**Longitudinal speed of sound, density and Young's modulus of crystals that contain antimony**

We run PET-OMAD-S+D3(BJ) calculations in UPET on 7 crystals that contain antimony and collect their longitudinal speed of sound, density and Young's modulus in the table below. The mean atomic mass in the table doesn't come from the calculations. We get it straight from the formula.

```
crystal            longitudinal speed of sound (km/s)  density (g/cm³)  mean atomic mass (u)  Young's modulus (GPa)
Ir2SbAsS2 (P2_1)                                  5.3           10.679                   108                 242.86
GaInSb2 (F-43m)                                   3.7            5.845                   107                  60.07
AlIn2Sb3 (C222_1)                                 3.8            5.468                   104                  56.91
Ga2InSb3 (P3m1)                                   3.7            5.827                   103                  59.63
AlGa4Sb5 (R3m)                                    4.0            5.496                    91                  68.22
AlB2Sb3 (C222_1)                                  5.1            5.560                    69                 121.81
Al7Sb2As5 (R3m)                                   5.2            4.017                    58                  82.75
```

Among these crystals, 3 contain indium. Their longitudinal speed of sound averages 3.7 km/s, compared with 4.9 km/s for the others. When the Young's modulus goes up, the longitudinal speed of sound mostly goes up with it. Compare GaInSb2 with AlIn2Sb3. With 60.07 GPa against 56.91 GPa, GaInSb2 has the higher Young's modulus, yet its longitudinal speed of sound of 3.7 km/s comes out lower than the 3.8 km/s we find for AlIn2Sb3.